### Computed minimum direct gaps for crystals with the wurtzite structure

This table brings together 10 crystals with the wurtzite structure and their minimum direct gaps. The numbers come from HSE03 calculations run in VASP. Before these calculations, all structures were relaxed with PBEsol. Unlike the other columns, the mean atomic mass needs no calculation: it comes straight from the formula.

```
crystal  minimum direct gap (eV)  mean atomic mass (u)
InSb                         0.3                 118.3
ZnTe                         2.1                  96.5
CdSe                         1.4                  95.7
InAs                         0.3                  94.9
InP                          1.4                  72.9
InN                          0.5                  64.4
AlAs                         2.3                  51.0
ZnS                          3.3                  48.7
ZnO                          2.3                  40.7
SiC                          4.8                  20.0
```

If you sort the crystals by minimum direct gap, the mean atomic mass generally falls as you go, if not at every single step. Not every crystal fits, though. ZnTe has a larger minimum direct gap than InN (2.1 eV against 0.5 eV), yet a higher mean atomic mass (96.5 u against 64.4 u).